## The effective hole mass and effective electron mass of crystals that contain zirconium from calculation

Every value in the table below is a calculated one: VASP 6.6.1 was used with r2SCAN to obtain the effective hole mass and effective electron mass of 8 crystals that contain zirconium. Before these calculations, the structures had been relaxed with another method, PBEsol.

\begin{tabular}{lrrr}
\hline
crystal & structure & hole mass (mₑ) & electron mass (mₑ) \\
\hline
ZrHfTi2O8 & I-4 & 1.7 & 5.18 \\
ZrHf2TiO8 & Pm & 2.8 & 1.41 \\
Zr2TiSiO8 & C2/m & 2.0 & 1.08 \\
ZrTiPb2O6 & P4mm & 0.5 & 0.90 \\
ZrTi2Pb3O9 & Cmmm & 0.5 & 0.74 \\
ZrSnPb2O6 & Pmm2 & 0.7 & 0.35 \\
Sr3ZrSn2O9 & Cmmm & 1.2 & 0.33 \\
Zr4Se3S5 & Cm & 0.4 & 0.26 \\
\hline
\end{tabular}

- ZrHfTi2O8 stands out with the largest effective electron mass in the table (5.18 mₑ), while the smallest effective electron mass belongs to Zr4Se3S5 (0.26 mₑ).
- A larger effective hole mass and a larger effective electron mass tend to go together in these crystals, even if not every crystal fits the pattern.
- One exception is worth pointing out: Sr3ZrSn2O9 has a larger effective hole mass than ZrTiPb2O6 (1.2 mₑ against 0.5 mₑ), but its effective electron mass is smaller, 0.33 mₑ compared with 0.90 mₑ.